Calculations with revPBE in GPAW provided the mean nearest-neighbour distance and band gap of the 13 crystals that contain arsenic in the table. The mean atomic mass in the table is determined by the composition alone and is not an output of the calculations.

| crystal | mean nearest-neighbour distance (Å) | band gap (eV) | mean atomic mass (u) |
|---|---|---|---|
| InBSbAs (R3m) | 2.307 | 0.0 | 80.6 |
| ZrAs (P6_3/mmc) | 2.719 | 0.0 | 83.1 |
| AlBiAsP (Pmm2) | 2.545 | 0.0 | 85.5 |
| InAs (zinc blende) | 2.696 | 0.0 | 94.9 |
| Al3GaSb2As2 (Cmm2) | 2.575 | 0.4 | 68.0 |
| LiZnAs (half-Heusler) | 2.611 | 0.5 | 49.1 |
| MgBe2As2 (P-3m1) | 2.417 | 0.5 | 38.4 |
| Al2Ga6As7P (Cm) | 2.481 | 0.5 | 64.2 |
| Al2InAs3 (P3m1) | 2.522 | 0.6 | 65.6 |
| Ga5InAsP5 (P3m1) | 2.433 | 0.7 | 57.8 |
| ScAlAsP (Pmm2) | 2.490 | 0.9 | 44.5 |
| Al6Ga2As7P (Cm) | 2.474 | 1.4 | 53.5 |
| Al8As7P (Cm) | 2.472 | 1.6 | 48.2 |

The 6 crystals that contain phosphorus have a mean band gap of 0.8 eV, compared with 0.3 eV for the others. For most pairs of crystals in the table, the one with the larger band gap has the lower mean atomic mass. Al6Ga2As7P and MgBe2As2 do not follow this trend. Al6Ga2As7P has the larger band gap (1.4 eV against 0.5 eV), but its mean atomic mass is higher (53.5 u against 38.4 u). Al2InAs3 and LiZnAs also depart from the trend. Al2InAs3 has the larger band gap (0.6 eV against 0.5 eV) but the higher mean atomic mass (65.6 u against 49.1 u).